# Calculated lattice parameter b and density of crystals of space group Immm that contain platinum

For 12 crystals of space group Immm that contain platinum, the lattice parameter b and density were calculated with PBEsol, using the unnamed plane-wave code. The values are collected below.

```
crystal,b (Å),density (g/cm³)
Li2PtO2,3.8010,7.71
Cu4Pt,3.5210,12.25
Ag4Pt,4.0358,12.84
Co5NiPt2,5.1763,13.08
CoNi5Pt2,5.2127,13.09
Ni2Pt,3.5619,14.31
PtRu2,3.7841,15.84
MnFeNiPt5,5.4264,17.07
NbPt2,3.9541,17.21
VPt2,3.7807,17.22
Au4Pt,4.0000,19.71
Au2Pt,4.0224,20.02
```

There is no clear connection here between the lattice parameter b and the density. The mean lattice parameter b is 4.8443 Å for the 4 crystals that contain nickel and 3.8624 Å for those that do not.